Calculated net spin moments per atom for crystals of four elements

Below are net spin moments per atom of 8 crystals of four elements. None of the values is measured. They were computed in GPAW with WC. Before these calculations, each structure was relaxed with PBEsol. Unlike the other columns, the mean atomic mass is taken from the formula.

| crystal | structure | net moment per atom (μB) | mean atomic mass (u) |
|---|---|---|---|
| MnFeNi3Pt3 | P-4m2 | 1.19 | 109.0 |
| FeCo3Ni3Pd | P-4m2 | 1.22 | 64.4 |
| Al2FeRuO6 | R3 | 0.32 | 30.7 |
| Mg3FeSi2O8 | Pmc2_1 | 0.29 | 22.4 |
| ZrTi2TaO8 | Cmm2 | 0.07 | 41.3 |
| MnCdSeS | Cm | 0.00 | 69.6 |
| Sc2TiBiO6 | R3 | 0.09 | 44.3 |
| Mn4AlGaB4 | Cmmm | 0.11 | 36.0 |

There is no clear pattern between the net spin moment per atom and the mean atomic mass in this data. Split the table by whether the crystals contain iron. The 4 that do average 0.76 μB in net spin moment per atom. The rest average 0.07 μB.